**Computed elastic constant C33, longitudinal speed of sound and bulk modulus for a set of crystals that contain aluminium**

UPET calculations at the PET-MAD-S 1.6 level supplied the elastic constant C33, longitudinal speed of sound and bulk modulus of the 19 crystals that contain aluminium collected here. One column stands apart: the mean atomic mass follows from the composition, not from the calculations.

| crystal | mean atomic mass (u) | C33 (GPa) | longitudinal speed of sound (km/s) | bulk modulus (GPa) |
|---|---|---|---|---|
| BaAlGe (P-6m2) | 79.0 | 85.4 | 4.62 | 51 |
| AlGaCu2Te4 (I-4) | 91.8 | 70.2 | 3.86 | 52 |
| AlCuSeS (R3m) | 50.4 | 88.2 | 4.86 | 60 |
| Al2GaSbAs2 (I-4m2) | 65.9 | 93.9 | 4.96 | 61 |
| AlIn2As2P (I-4m2) | 72.9 | 90.5 | 4.72 | 64 |
| AlIn2Sb2N (I-4m2) | 85.7 | 87.5 | 4.20 | 65 |
| Al3Ga4As7 (R3m) | 63.2 | 135.5 | 5.10 | 66 |
| Al5GaAs6 (P31m) | 54.5 | 146.8 | 5.54 | 68 |
| Al4AsP3 (P-4m2) | 34.5 | 117.0 | 7.11 | 76 |
| Al3Ga3Ag2 (P-4m2) | 63.2 | 114.1 | 3.94 | 82 |
| Zr2AlSb3 (P-4m2) | 95.8 | 162.7 | 4.68 | 85 |
| Al3Cu3Ag (R3m) | 54.2 | 173.8 | 5.11 | 104 |
| AlB4As2P3 (R3m) | 31.3 | 319.3 | 8.30 | 122 |
| V2Al (I4/mmm) | 43.0 | 207.4 | 6.84 | 145 |
| TiTaAlRu (P4mm) | 89.2 | 153.9 | 4.93 | 150 |
| Sc3AlGa2N6 (P3m1) | 32.1 | 231.5 | 7.68 | 162 |
| Al3CuRu2 (P4/mmm) | 57.8 | 288.7 | 6.45 | 168 |
| Y2Sc5AlN8 (P4/mmm) | 33.9 | 402.6 | 8.89 | 181 |
| AlGa4N5 (R-3m) | 37.6 | 570.6 | 8.23 | 251 |

Across the table, elastic constants C33 run from 70.2 GPa for AlGaCu2Te4 to 570.6 GPa for AlGa4N5. As a rule, though not without exceptions, the bulk modulus is higher where the elastic constant C33 is higher.

The rule does not hold for every pair. Al2GaSbAs2 has a higher elastic constant C33 than AlIn2Sb2N (93.9 GPa against 87.5 GPa), yet a lower bulk modulus (61 GPa against 65 GPa). Among the 4 crystals that contain nitrogen, the mean elastic constant C33 is 323.1 GPa, compared with 149.8 GPa among the others.